Table of density of states near the Fermi level and distance to the site's neighbours for point defects in crystals that contain tin

This log entry collects the density of states near the Fermi level and distance to the site's neighbours of 12 point defects in crystals that contain tin, calculated at the PBE level in VASP 6.6.1.

```
crystal     crystal structure                      defect  DOS within 0.4 eV of the Fermi level (states/eV per atom)  mean distance to neighbours (Å)
FeCo2Sn3                 Pmma                    16.7% Ge                                                       0.85                             2.54
Ni4CuAgSn2               R-3m                      25% Mn                                                       0.64                             2.87
Sn                   I4_1/amd                    6.25% Al                                                       0.51                             2.97
YNb6Sn6                P6/mmm                    4.17% Al                                                       0.45                             2.91
Zr2SnC               P6_3/mmc                      25% Sc                                                       0.37                             2.31
Cu5AuSn6                P-3m1                    16.7% In                                                       0.36                             2.79
Si5Ge3Sn2                 R3m                      20% Mn                                                       0.35                             2.36
SiGe4Sn3                 P3m1                      25% Sb                                                       0.30                             2.76
CuAg11Sn4                Pmm2                    12.5% Ge                                                       0.29                             2.96
SiSn2Pb                  Pmm2                      25% In                                                       0.26                             2.91
SiSn                      R3m                     6.25% P                                                       0.19                             2.65
GeSn7                   P-43m  In-doped, cell of 32 atoms                                                       0.14                             2.85
```

Knowing the density of states near the Fermi level of a crystal here says little about its distance to the site's neighbours. FeCo2Sn3 with 16.7% Ge has the highest density of states near the Fermi level of the set, 0.85 states/eV per atom, while the lowest density of states near the Fermi level is that of In-doped GeSn7, 0.14 states/eV per atom. The 4 crystals that contain silicon have a mean density of states near the Fermi level of 0.28 states/eV per atom, against 0.45 states/eV per atom for the rest.